Calculations with r2SCAN in Quantum ESPRESSO 7.5 gave the Fermi velocity and density of states near the Fermi level shown below for 13 crystals that contain titanium. Structures: relaxed in advance with PBEsol, not with the method used for these values.

| crystal | structure | mean Fermi velocity (×10⁵ m/s) | DOS within 0.2 eV of the Fermi level (states/eV per atom) |
|---|---|---|---|
| TiCo3 | Cu3Au type | 2.6 | 1.2 |
| TiS | NiAs type | 2.9 | 0.5 |
| TiTa | Cmmm | 3.7 | 1.6 |
| TiNi | CsCl type | 3.8 | 1.2 |
| TiMoH | Cm | 3.8 | 0.7 |
| TiAl | P4/mmm | 4.1 | 0.8 |
| Li2TiTa | Pmm2 | 4.3 | 0.6 |
| TiTa | R-3m | 4.4 | 1.4 |
| TiRu2Mo | P4/mmm | 4.7 | 0.7 |
| TiMoN | P3m1 | 5.2 | 0.4 |
| TiMnHg2 | P4/mmm | 5.7 | 0.5 |
| TiSi2 | Immm | 6.7 | 0.4 |
| TiN | rock salt | 7.7 | 0.4 |

The 3 crystals that contain tantalum have a mean density of states near the Fermi level of 1.2 states/eV per atom. The others average 0.7 states/eV per atom. As a rule, the density of states near the Fermi level is lower for the crystals whose Fermi velocity is higher. One exception is TiTa (R-3m) against TiS: TiTa (R-3m) has the higher Fermi velocity (4.4 ×10⁵ m/s against 2.9 ×10⁵ m/s), yet its density of states near the Fermi level is higher (1.4 states/eV per atom against 0.5 states/eV per atom).